### Maximum atomic spin moment and maximum gap near the Fermi level for a set of point defects in crystals that contain aluminium

We calculate the maximum atomic spin moment and maximum gap near the Fermi level of 11 point defects in crystals that contain aluminium. We use r2SCAN+D4 and run the calculations in VASP 6.6.1. The table below shows the results. r2SCAN provides the relaxed structures. The calculations here start from them.

```
crystal      crystal structure                                             defect  max. spin moment of an atom (μB)  max. gap near the Fermi level (eV)
LuAl3O6                     R3                       Lu vacancy, cell of 39 atoms                             0.571                                 5.1
Al3B5N8                     Cm          B vacancy (site 4 of 5), cell of 31 atoms                             0.524                                 1.4
AlGaO3                     R32                       Ga vacancy, cell of 39 atoms                             0.538                                 3.9
Sr3AlO4F                I4/mcm                         Cd-doped, cell of 36 atoms                             0.196                                 3.9
Mg2Al3GaO8                  Cm         Mg vacancy (site 2 of 2), cell of 27 atoms                             0.517                                 3.3
AlGaAg2S4                  I-4                       Ga vacancy, cell of 31 atoms                             0.245                                 1.8
Al2GaIn3N6                  Cm                   N interstitial, cell of 25 atoms                             0.402                                 0.7
Al3Ga2In3N8                 Pm                                            6.25% C                             0.328                                 0.7
Al2InN3                   P3m1                         Cd-doped, cell of 36 atoms                             0.400                                 0.9
Al2SiO5                    P-1         Al vacancy (site 4 of 4), cell of 31 atoms                             0.601                                 5.5
Al2SbAs                   P3m1  As-on-Al antisite (site 6 of 6), cell of 48 atoms                             0.000                                 0.2
```

The Al vacancy in Al2SiO5 has the largest maximum gap near the Fermi level in the table, at 5.5 eV. The As-on-Al antisite in Al2SbAs has the smallest, at 0.2 eV. As a rule, a larger maximum gap near the Fermi level comes with a larger maximum atomic spin moment. The rule is a tendency, not a law. An exception is Cd-doped Sr3AlO4F against the N interstitial in Al2GaIn3N6: Cd-doped Sr3AlO4F has the larger maximum gap near the Fermi level of the two (3.9 eV against 0.7 eV), yet its maximum atomic spin moment of 0.196 μB is smaller than that of the N interstitial in Al2GaIn3N6 (0.402 μB). Group the crystals. Those that contain oxygen (5 of them) average 4.3 eV in maximum gap near the Fermi level. The remaining ones average 0.9 eV.